### Crystals of space group F-43m that contain oxygen, calculated transverse speed of sound and lattice parameter a

SIESTA 5.4.2 calculations with AM05 gave the transverse speed of sound and lattice parameter a of the 8 crystals of space group F-43m that contain oxygen set out in the table.

| crystal | transverse speed of sound (km/s) | a (Å) |
|---|---|---|
| CsLiMoO4 | 1.630 | 8.435 |
| MgZnIn4O8 | 3.041 | 9.011 |
| SnSiO4 | 2.531 | 8.208 |
| CsLiWO4 | 1.453 | 8.445 |
| TiSiO4 | 3.700 | 7.921 |
| SiCO4 | 5.343 | 6.887 |
| SiGeO4 | 3.959 | 7.746 |
| CsLiCrO4 | 1.534 | 8.131 |

Lattice parameter a runs from 6.887 Å for SiCO4 up to 9.011 Å for MgZnIn4O8. On the whole, crystals with a higher transverse speed of sound have a smaller lattice parameter a. The tendency is not without exceptions. Compare MgZnIn4O8 and CsLiCrO4. Although MgZnIn4O8 has the higher transverse speed of sound (3.041 km/s, with 1.534 km/s for CsLiCrO4), its lattice parameter a is larger, at 9.011 Å against 8.131 Å. The 4 crystals that contain silicon have a mean lattice parameter a of 7.691 Å, against 8.505 Å for the others. CsLiCrO4 8.131 Å, CsLiMoO4 8.435 Å, CsLiWO4 8.445 Å: here one element moves down its group whilst the others stay fixed, and each step brings a rise in lattice parameter a.